**Crystals of space group R3m: Fermi velocity and formation energy**

Below are rVV10 results for 13 crystals of space group R3m. The calculations were run in VASP 6.6.1 and give the Fermi velocity and formation energy of each crystal.

| crystal | mean Fermi velocity (×10⁵ m/s) | formation energy (eV/atom) |
|---|---|---|
| SiPbSb2 | 4.7 | 0.27 |
| SiPbAs2 | 3.9 | 0.13 |
| ZrGeSnC | 6.7 | 0.17 |
| HfVN2 | 2.5 | -1.20 |
| LuSnPBr | 2.4 | -0.95 |
| TaGeSnC | 6.4 | 0.33 |
| B2TeC | 6.9 | 0.79 |
| InSnPBr | 4.9 | -0.39 |
| YSnPBr | 3.0 | -1.00 |
| HfTiN2 | 4.5 | -1.52 |
| DySnPBr | 1.3 | -1.15 |
| SnGeSiC | 7.7 | 0.22 |
| TiGeSnC | 4.4 | 0.23 |

Of all crystals listed, B2TeC has the highest formation energy (0.79 eV/atom). HfTiN2 has the lowest formation energy (-1.52 eV/atom). The Fermi velocity generally increases with the formation energy. This holds for most, though not necessarily all, of the crystals. The trend does not hold for LuSnPBr and HfTiN2. LuSnPBr has a higher formation energy than HfTiN2 (-0.95 eV/atom and -1.52 eV/atom). Its Fermi velocity of 2.4 ×10⁵ m/s is still lower than the 4.5 ×10⁵ m/s of HfTiN2. The mean formation energy is 0.35 eV/atom for the 5 crystals that contain carbon. It is -0.73 eV/atom for all other crystals listed.